For 9 crystals of space group Cmc2_1, we calculated the volume per atom and shear modulus with SevenNet-l3i5, using SevenNet. The results are collected in the table that follows. The mean atomic mass in the table is not a result of the calculations. It follows directly from the chemical formula.

```
crystal,volume per atom (Å³),mean atomic mass (u),shear modulus (GPa)
Na2SiO3,13.296,20,33.9
Al3As2P,22.481,44,34.1
In4CO4,19.139,59,25.7
Li2SiO3,10.217,15,47.6
La2Hf2O7,14.811,68,55.9
Zn3Te2Se,27.551,88,19.7
Si2As2O,20.136,44,23.4
LuTaO4,13.400,70,53.4
InB2N3,8.428,30,78.0
```

The shear modulus ranges from 19.7 GPa for Zn3Te2Se up to 78.0 GPa for InB2N3. The shear modulus and the volume per atom are broadly linked in an inverse way, in that crystals with a higher shear modulus mostly show a smaller volume per atom. The tendency does not hold everywhere. Compared with In4CO4, Al3As2P has a higher shear modulus (34.1 GPa against 25.7 GPa) but a larger volume per atom (22.481 Å³ against 19.139 Å³).